We use VASP 6.6.1 with PBEsol to calculate the density, minimum optical phonon frequency and maximum zone-centre phonon frequency without LO shift of 8 crystals of four elements. The table shows the results.

```
crystal,density (g/cm³),min. optical phonon at Γ (cm⁻¹),"max. phonon at Γ, no LO shift (cm⁻¹)"
Al2GaP2N (Imm2),3.3,105,527.1
AlB3As2P2 (Cm),3.9,55,726.2
Sc2AlGaN4 (Pmmm),4.9,60,698.8
HfZnCu2S4 (I-4),5.4,64,372.1
Ga4InSb4P (Cm),5.4,35,330.9
Cd4Te2SeS (R3m),5.6,23,265.1
AlGa3Bi2As2 (Cm),6.2,32,341.1
AlGaNiPd (P4mm),8.4,106,322.1
```

AlGaNiPd has the highest density in the table (8.4 g/cm³), and Al2GaP2N has the lowest density (3.3 g/cm³). The density and the maximum zone-centre phonon frequency without LO shift mostly move in opposite directions: a higher density usually comes with a lower maximum zone-centre phonon frequency without LO shift.

The trend breaks for AlB3As2P2 and Al2GaP2N. Although the density of AlB3As2P2 is higher (3.9 g/cm³, compared with 3.3 g/cm³ for Al2GaP2N), the maximum zone-centre phonon frequency without LO shift of AlB3As2P2 is higher (726.2 cm⁻¹, compared with 527.1 cm⁻¹). Taking the 3 crystals that contain phosphorus as one group, we obtain a mean density of 4.2 g/cm³. The other crystals give 6.1 g/cm³.